All values below are calculated results, not measurements: distance to the site's neighbours, change in volume per atom, gap between filled and empty levels and maximum atomic spin moment of 6 point defects in crystals that contain rubidium, obtained with PBEsol using VASP 6.6.1.

| crystal | crystal structure | defect | mean distance to neighbours (Å) | change in volume (%) | gap between filled and empty levels (eV) | max. spin moment of an atom (μB) |
|---|---|---|---|---|---|---|
| RbNiCl3 | P6_3/mmc | Li-doped, cell of 30 atoms | 2.5105 | -0.7 | 0.00 | 1.3 |
| CsRbMnF6 | F-43m | Fe-doped, cell of 36 atoms | 1.8060 | -0.2 | 0.00 | 2.7 |
| Rb2PtCl6 | Fm-3m | 4.17% Se | 2.4152 | 0.1 | 0.00 | 0.5 |
| Rb3InS3 | C2/m | Pb-doped, cell of 28 atoms | 2.6455 | 1.9 | 0.07 | 0.1 |
| RbMnSb | P4/nmm | Mg-doped, −1.5% biaxial strain in the (001) plane, cell of 24 atoms | 2.8226 | 0.5 | 0.48 | 3.8 |
| Rb2PtCl4 | P4/mmm | Bi-doped, cell of 28 atoms | 2.7048 | 2.1 | 0.71 | 0.4 |

There is a positive tendency between gap between filled and empty levels and distance to the site's neighbours. Where the gap between filled and empty levels is larger, the distance to the site's neighbours is mostly larger too. Compare Bi-doped Rb2PtCl4 with Mg-doped RbMnSb: gap between filled and empty levels 0.71 eV against 0.48 eV, so Bi-doped Rb2PtCl4 has the larger gap between filled and empty levels. Its distance to the site's neighbours, 2.7048 Å, is still smaller than the 2.8226 Å of Mg-doped RbMnSb.